This section reports the density of states near the Fermi level and work function of 10 films that contain silicon. The values were calculated with SIESTA 5.4.2, using vdW-DF2. The crystal structures used here had previously been relaxed with PBEsol.

| crystal | crystal structure | film | DOS within 0.2 eV of the Fermi level (states/eV per atom) | work function (eV) |
|---|---|---|---|---|
| NiPtSi2(110) | P4mm | 4.6 Å | 0.23 | 4.87 |
| NiSi(010) | Pmmn | 8.1 Å | 0.32 | 4.82 |
| CoNiSi2(001) | P2_1 | 13.3 Å | 0.47 | 4.78 |
| NiSi2(111) | fluorite | 12.4 Å | 0.31 | 4.64 |
| TiWSi4(110) | F222 | 8.1 Å | 0.51 | 4.28 |
| CoNiSiGe(010) | Pmc2_1 | 17.5 Å | 0.36 | 4.20 |
| TaSi2(0001) | P6_422 | 6.6 Å | 0.87 | 4.19 |
| TiTa2Si6(001) | C222 | 19.7 Å | 0.50 | 4.05 |
| TiSiGe(001) | C2/c | 4.3 Å | 0.76 | 3.81 |
| TiNbSi2(010) | Immm | 8.9 Å | 0.64 | 3.74 |

The densities of states near the Fermi level roughly run against the work functions, with the lower densities of states near the Fermi level found mostly among the crystals of larger work function. This does not hold for TaSi2(0001) compared with TiNbSi2(010). With a larger work function, 4.19 eV versus 3.74 eV, TaSi2(0001) nonetheless has a higher density of states near the Fermi level, 0.87 states/eV per atom versus 0.64 states/eV per atom. A comparison of CoNiSiGe(010) and TaSi2(0001) shows that a similar work function (4.20 eV, 4.19 eV) does not imply a similar density of states near the Fermi level (0.36 states/eV per atom, 0.87 states/eV per atom).